This table holds electron affinity and minimum direct gap of 14 films that contain germanium. Each value is an SCAN result from VASP. The crystal structures were relaxed beforehand with r2SCAN.

| crystal | crystal structure | film | electron affinity (eV) | minimum direct gap (eV) |
|---|---|---|---|---|
| Ge2SnN4(010) | P2_1/m | 4.8 Å | 5.867 | 0.266 |
| GeO2(001) | P4_12_12 | 7.2 Å | 5.613 | 2.734 |
| Ge2SiN4(010) | P2_1/m | 7.6 Å | 4.908 | 1.202 |
| ZrSiGe2O8(010) | Cmmm | 9.6 Å | 4.808 | 2.372 |
| SiGeO4(100) | Cmmm | 6.1 Å | 4.670 | 3.948 |
| CdGeAs2(110) | I-42d | 8.6 Å | 4.436 | 0.976 |
| HfGeO4(10-10) | P6_3mc | 5.2 Å | 4.435 | 1.488 |
| Al2SiGeO7(010) | Cm | 7.8 Å | 4.169 | 3.599 |
| Ge2Sb2Te5(010) | Cm | 12.0 Å | 4.139 | 0.547 |
| Si3Ge(010) | Pmc2_1 | 20.1 Å, H-capped | 3.721 | 0.793 |
| SiGe(010) | Ama2 | 11.1 Å, H-capped | 3.624 | 1.304 |
| Si4GeSn(11-20) | P3m1 | 6.1 Å, H-capped | 3.289 | 1.688 |
| Al2Ge2O7(001) | C2/c | 4.6 Å | 2.955 | 3.920 |
| GeSiC2(100) | P-4m2 | 11.0 Å, H-capped | 2.649 | 2.299 |

SiGeO4(100) has the largest minimum direct gap in the table, 3.948 eV. Ge2SnN4(010) has the smallest, 0.266 eV. Across these crystals, electron affinity does not follow minimum direct gap in any clear way. Split the table into the 6 crystals that contain oxygen and the rest. The mean minimum direct gap is 3.010 eV in the first group and 1.134 eV in the second. With minimum direct gap values of 3.948 eV and 3.920 eV, SiGeO4(100) and Al2Ge2O7(001) are almost alike. In electron affinity they are not: 4.670 eV against 2.955 eV.